Calculated values of work function, density of states near the Fermi level and net spin moment per atom are given below for 10 films that contain titanium. All calculations used PBE and were run in GPAW.

| crystal | crystal structure | film | work function (eV) | DOS within 0.2 eV of the Fermi level (states/eV per atom) | net moment per atom (μB) |
|---|---|---|---|---|---|
| TiFeSb4(100) | I422 | 10.0 Å | 4.6 | 0.71 | 0.34 |
| TiCrSe2(10-10) | P-3m1 | 12.7 Å | 4.4 | 0.50 | 0.99 |
| Ti4PtSi3(001) | – | 10 Å, Pt at the surface | 4.4 | 0.90 | 0.10 |
| Ti4GaSi2Ge(010) | – | 10 Å, Ge at the surface | 4.1 | 0.76 | 0.19 |
| Ti3SeS2(10-10) | – | 8 Å, Se at the surface | 4.0 | 0.91 | 0.27 |
| TiVGe4(110) | F222 | 8.6 Å | 4.0 | 0.61 | 0.17 |
| ZrHfTi2Si4(010) | – | 10 Å, Zr at the surface | 3.7 | 0.64 | 0.09 |
| TiNbO4(100) | I-4m2 | 5.9 Å | 3.7 | 0.32 | 0.06 |
| Ti3TlAg2Ge3(10-10) | – | 12 Å, Tl at the surface | 3.6 | 0.89 | 0.03 |
| Ti2Nb4C3(10-10) | – | 8 Å, Ti at the surface | 3.1 | 0.88 | 0.16 |

TiCrSe2(10-10) shows the largest net spin moment per atom in the table, at 0.99 μB, whilst Ti3TlAg2Ge3(10-10) shows the smallest, at 0.03 μB. Crystals whose work function is larger mostly show a larger net spin moment per atom as well. Ti4PtSi3(001) and Ti3SeS2(10-10) are an exception: the work function of Ti4PtSi3(001) is larger (4.4 eV against 4.0 eV), but its net spin moment per atom of 0.10 μB is smaller than that of Ti3SeS2(10-10) (0.27 μB).